**Maximum zone-centre phonon frequency without LO shift, transverse speed of sound, elastic constant C11 and elastic constant C13 across crystals that contain copper**

Below are 17 crystals that contain copper. The maximum zone-centre phonon frequency without LO shift, transverse speed of sound, elastic constant C11 and elastic constant C13 in the table come from PET-MAD-S 1.6 calculations run in UPET.

| crystal | max. phonon at Γ, no LO shift (cm⁻¹) | transverse speed of sound (km/s) | C11 (GPa) | C13 (GPa) |
|---|---|---|---|---|
| CuAgSn (R-3m) | 195 | 1.62 | 130.41 | 51 |
| Cu2AgPSe4 (I-42m) | 354 | 1.94 | 83.44 | 50 |
| ZnCu6 (R-3m) | 248 | 2.36 | 212.24 | 80 |
| NaHfCuN2 (P-4m2) | 530 | 2.11 | 162.80 | 24 |
| ScCuTe2 (I-42d) | 236 | 1.20 | 56.15 | 45 |
| MgHfCu2Te4 (I-4) | 241 | 1.34 | 58.35 | 45 |
| CuGePF (P4/mmm) | 437 | 2.90 | 126.37 | 59 |
| CoCuSeO (R3m) | 660 | 2.41 | 165.64 | 85 |
| Al3CuAg (P3m1) | 332 | 2.58 | 167.44 | 59 |
| Cu2AgAu (I4/mmm) | 194 | 1.73 | 177.57 | 113 |
| LaAl8Cu4 (I4/mmm) | 332 | 3.35 | 172.71 | 46 |
| AlCuAg (P3m1) | 298 | 2.16 | 151.27 | 64 |
| GaCuSeS (P3m1) | 312 | 2.30 | 100.06 | 44 |
| AlCuO2 (P6_3/mmc) | 831 | 4.26 | 307.93 | 79 |
| Cu2WSnO6 (R-3) | 772 | 3.20 | 337.58 | 146 |
| Cu5Mo (P6_322) | 242 | 2.35 | 261.25 | 91 |
| CuAuSn2 (P-3m1) | 204 | 1.66 | 111.81 | 56 |

There is a tendency for the maximum zone-centre phonon frequency without LO shift to be higher where the transverse speed of sound is higher. ZnCu6 and Cu2AgPSe4 go against this: the transverse speed of sound of ZnCu6 is higher (2.36 km/s against 1.94 km/s), yet its maximum zone-centre phonon frequency without LO shift is lower (248 cm⁻¹ against 354 cm⁻¹). The 3 crystals that contain oxygen have a mean transverse speed of sound of 3.29 km/s, against 2.11 km/s for the rest. The transverse speed of sound ranges from 1.20 km/s for ScCuTe2 up to 4.26 km/s for AlCuO2.